The outward shift of the neighbours, maximum shift of a host atom and maximum gap near the Fermi level of point defects in crystals that contain silicon

The following table gathers calculated outward shift of the neighbours, maximum shift of a host atom and maximum gap near the Fermi level for 11 point defects in crystals that contain silicon. The calculations were performed in VASP at the r2SCAN level.

\begin{tabular}{lrrrrr}
\hline
crystal & crystal structure & defect & mean outward shift of neighbours (Å) & max. shift of a host atom (Å) & max. gap near the Fermi level (eV) \\
\hline
Si7Ge3 & C2 & Ge-on-Si antisite (site 3 of 4), cell of 30 atoms & 0.0 & 0.038 & 0.8 \\
NaSi2N3 & Cmc2\_1 & N vacancy (5-fold site), cell of 35 atoms & 0.0 & 0.127 & 1.7 \\
Si4Ge3Sn & Cm & Sn-on-Si antisite (next to 2 Ge and 2 Si), cell of 32 atoms & 0.2 & 0.179 & 0.4 \\
Zn2Si2GeO8 & C2/m & O vacancy (site 2 of 4), cell of 25 atoms & 0.1 & 0.848 & 3.5 \\
Ge2SiN4 & P2\_1/m & Si-on-Ge antisite (site 1 of 2), cell of 28 atoms & -0.1 & 0.084 & 3.5 \\
Si3Sn3N8 & C2 & N vacancy (site 1 of 4), cell of 27 atoms & 0.1 & 0.351 & 0.9 \\
MgSiAs2O8 & Amm2 & O vacancy (site 3 of 4), cell of 23 atoms & -0.1 & 0.582 & 2.9 \\
Si2Ge3Sn & I-4m2 & Sn-on-Ge antisite (next to 2 Si and 2 Sn), cell of 30 atoms & 0.1 & 0.135 & 0.4 \\
CrSiTe3 & – & Cr-on-Si antisite, sheet, cell of 30 atoms & 0.0 & 0.445 & 0.2 \\
Mg3ZnSiGeO8 & P3m1 & O vacancy (site 3 of 4), cell of 27 atoms & -0.1 & 0.140 & 2.9 \\
SiGe3O8 & Immm & O vacancy (site 2 of 3), cell of 35 atoms & -0.2 & 0.647 & 3.0 \\
\hline
\end{tabular}

Of the crystals in the table, the O vacancy in Zn2Si2GeO8 has the largest maximum shift of a host atom, at 0.848 Å, and the Ge-on-Si antisite in Si7Ge3 the smallest, at 0.038 Å. Knowing the maximum shift of a host atom of a crystal in this set would tell one little about its maximum gap near the Fermi level.